Films with (001) faces that contain sulfur with their calculated density of states near the Fermi level and work function

This table gives calculated density of states near the Fermi level and work function for 10 films with (001) faces that contain sulfur. The method is PBE, and the calculations were done in CP2K. Relaxation of the structures was done earlier, using PBEsol.

\begin{tabular}{lrrrr}
\hline
crystal & crystal structure & film & DOS within 0.2 eV of the Fermi level (states/eV per atom) & work function (eV) \\
\hline
NiS2(001) & Pa-3 & 8.3 Å & 0.61 & 4.9 \\
NbS2(001) & rutile & 9.9 Å & 0.42 & 4.9 \\
Cr3S4(001) & C2/m & 5.2 Å & 0.68 & 5.4 \\
ScS(001) & rock salt & 12.9 Å & 0.51 & 2.9 \\
LuZrS2(001) & – & 11 Å, Zr at the surface & 0.53 & 3.2 \\
MgMnS2(001) & – & 10 Å, Mn at the surface & 0.09 & 4.3 \\
LuScS2(001) & – & 11 Å, Sc at the surface & 0.61 & 2.8 \\
LuYS2(001) & – & 11 Å, Y at the surface & 0.47 & 2.5 \\
LuS(001) & – & 11 Å, Lu at the surface & 0.49 & 2.3 \\
PdSeS(001) & P2\_1/c & 8.7 Å & 0.33 & 4.7 \\
\hline
\end{tabular}

The work function is largest for Cr3S4(001), at 5.4 eV, and smallest for LuS(001), at 2.3 eV. No clear trend links the densities of states near the Fermi level to the work functions in these data. The 4 crystals that contain lutetium have a mean work function of 2.7 eV. For the others, the mean is 4.5 eV.